## Results for films with (100) faces that contain copper: surface energy and mean nearest-neighbour distance

Calculated surface energy and mean nearest-neighbour distance for 9 films with (100) faces that contain copper are tabulated here. Method: PBEsol, program: GPAW 26.7.0.

```
crystal          crystal structure    film  surface energy (J/m²)  mean nearest-neighbour distance (Å)
Zr2Hf2CuAu(100)               C2/m  16.9 Å                    2.5                               2.8295
InCuAg2(100)                 I-4m2   8.1 Å                    1.1                               2.7470
Ti2Cu(100)                  I4/mmm   5.8 Å                    2.2                               2.6670
TiNbCu2(100)                  P2/m   9.6 Å                    2.4                               2.6097
TiCu(100)                   P4/nmm   6.2 Å                    2.3                               2.5256
SrCu2As2(100)               I4/mmm   4.1 Å                    0.9                               2.5210
Cu2GeTe3(100)                 Imm2   4.3 Å                    0.4                               2.4952
ZrCuSi2(100)                P4/nmm   3.7 Å                    1.9                               2.3676
BaCu2S2(100)                I4/mmm   3.9 Å                    0.6                               2.3509
```

Where the mean nearest-neighbour distance is larger, the surface energy is higher in most cases. InCuAg2(100) and TiCu(100) run against this: InCuAg2(100) has the larger mean nearest-neighbour distance (2.7470 Å against 2.5256 Å), yet its surface energy is lower, 1.1 J/m² against 2.3 J/m². Crystals that contain titanium, 3 in all, show a mean surface energy of 2.3 J/m². For the others the mean is 1.2 J/m². Of all entries, Zr2Hf2CuAu(100) has the highest surface energy at 2.5 J/m², while Cu2GeTe3(100) has the lowest at 0.4 J/m².